# Calculated band gaps of crystals of space group I2_12_12_1

We calculated the band gaps of 10 crystals of space group I2_12_12_1. The method was PBE+D3(BJ), and the runs were done in GPAW. The atoms were not relaxed in these runs. That step had been done before, with PBE. The mean atomic mass is the exception among the columns. It follows from the formula alone. Calculations like these do not tell us whether all of these crystals can be made. Some of them exist only on paper.

```json
[
  {"crystal": "InCuTeS", "mean atomic mass (u)": 85, "band gap (eV)": 0.000},
  {"crystal": "ZnPbAsP", "mean atomic mass (u)": 95, "band gap (eV)": 0.000},
  {"crystal": "ZnSnAsP", "mean atomic mass (u)": 72, "band gap (eV)": 0.175},
  {"crystal": "GaCuAsCl", "mean atomic mass (u)": 61, "band gap (eV)": 0.221},
  {"crystal": "AlGa3Sb2P2", "mean atomic mass (u)": 68, "band gap (eV)": 0.245},
  {"crystal": "GaInAsP", "mean atomic mass (u)": 73, "band gap (eV)": 0.328},
  {"crystal": "ZnGeAsP", "mean atomic mass (u)": 61, "band gap (eV)": 0.566},
  {"crystal": "AlCuAsBr", "mean atomic mass (u)": 61, "band gap (eV)": 1.025},
  {"crystal": "ZnCdSeS", "mean atomic mass (u)": 72, "band gap (eV)": 1.036},
  {"crystal": "ZnSiAsP", "mean atomic mass (u)": 50, "band gap (eV)": 1.200}
]
```

Go down a group with one element: ZnSiAsP 1.200 eV, ZnGeAsP 0.566 eV, ZnSnAsP 0.175 eV, ZnPbAsP 0.000 eV. The band gap falls steadily along the way. Put the band gap next to the mean atomic mass. Where the band gap is larger, the mean atomic mass is mostly lower. Not every pair follows this. For ZnCdSeS, the band gap is 1.036 eV, above the 0.221 eV of GaCuAsCl. But the mean atomic mass of ZnCdSeS is 72 u, which is higher than the 61 u of GaCuAsCl.